## Tabulated gap between filled and empty levels and maximum atomic spin moment of antimony-doped crystals

The table below lists the gap between filled and empty levels and maximum atomic spin moment of 6 antimony-doped crystals, calculated with LDA in SIESTA. The geometries had been optimized with PBEsol prior to the calculations reported here.

| crystal | crystal structure | defect | gap between filled and empty levels (eV) | max. spin moment of an atom (μB) |
|---|---|---|---|---|
| Na2GeO3 | Cmc2_1 | Sb-doped, cell of 36 atoms | 0.00 | 0.22 |
| Pt3Se5S | – | Sb-doped, sheet, cell of 36 atoms | 0.00 | 0.12 |
| SnSiO4 | I-4 | Sb-doped, cell of 30 atoms | 0.00 | 0.16 |
| Zn4CdSe4S | R3m | Sb-doped, cell of 30 atoms | 0.10 | 0.46 |
| SrLi4Se2Br2 | P4/mmm | Sb-doped, cell of 36 atoms | 0.13 | 0.64 |
| SiO2 | P1 | Sb-doped, cell of 48 atoms | 0.56 | 0.35 |

In general, a larger maximum atomic spin moment goes with a larger gap between filled and empty levels, although the trend is not strict. The comparison of Sb-doped Zn4CdSe4S with Sb-doped SiO2 departs from the trend: the maximum atomic spin moment is 0.46 μB for Sb-doped Zn4CdSe4S and 0.35 μB for Sb-doped SiO2, but the gap between filled and empty levels is 0.10 eV and 0.56 eV, so Sb-doped Zn4CdSe4S has the smaller value.